### Films that contain selenium: mean nearest-neighbour distance, electron affinity and band gap

The mean nearest-neighbour distance, electron affinity and band gap of 8 films that contain selenium were calculated with PBEsol, using VASP, and are collected in the table.

```
crystal,crystal structure,film,mean nearest-neighbour distance (Å),electron affinity (eV),band gap (eV)
Bi2TeSe(11-20),R-3m,4.7 Å,2.7436,4.241,0.24
Te2Se(100),C2,10.8 Å,2.6509,4.172,0.59
Gd2SeO2(0001),–,"12 Å, Se at the surface",2.4581,5.513,0.75
Bi2Se3(100),Pnma,5.8 Å,2.7461,4.518,0.96
MgZn3CdSe5(100),Imm2,8.2 Å,2.4391,3.976,1.76
LiInSe2(110),I-42d,6.3 Å,2.5061,3.934,1.82
ZnAlAsSe(11-20),R3m,4.0 Å,2.3886,3.348,2.41
MgZn3SeS3(010),Cm,5.8 Å,2.3039,3.406,2.70
```

- There is a general tendency for the electron affinity to decrease as the band gap increases.
- The tendency does not hold for Gd2SeO2(0001) and Bi2TeSe(11-20). Although Gd2SeO2(0001) has the larger band gap of the two (0.75 eV, 0.24 eV), its electron affinity of 5.513 eV is larger than the 4.241 eV of Bi2TeSe(11-20).
- The 3 crystals that contain zinc have a mean electron affinity of 3.577 eV. The others average 4.476 eV.
- At 5.513 eV, the electron affinity of Gd2SeO2(0001) is the largest in the table. That of ZnAlAsSe(11-20), 3.348 eV, is the smallest.